# Band gap and volume per atom for a set of crystals that contain indium

We calculated the band gap and volume per atom of 10 crystals that contain indium. The method was r2SCAN, and the program was VASP 6.6.1.

```
crystal             band gap (eV)  volume per atom (Å³)
LiInSi2O6 (C2/c)             4.56                  11.3
Sc2GaInN4 (Cm)               1.83                  11.3
Y3In4N7 (C2/m)               1.62                  13.5
Y3AlInN5 (R3m)               1.43                  13.0
In2CdSe4 (spinel)            0.73                  26.8
Y2In3N5 (Immm)               0.69                  13.5
In3Ni8Bi (P-6m2)             0.00                  14.0
InBSb2 (C222)                0.00                  22.7
Al2GaInSe6 (P-3m1)           0.00                  24.2
In3Ag3Sn2 (Pmm2)             0.00                  23.3
```

Crystals with a larger volume per atom mostly have a smaller band gap. There are exceptions. Among the departures from this tendency is In2CdSe4. Its volume per atom of 26.8 Å³ exceeds the 14.0 Å³ of In3Ni8Bi, whereas its band gap (0.73 eV) is larger than the 0.00 eV found for In3Ni8Bi.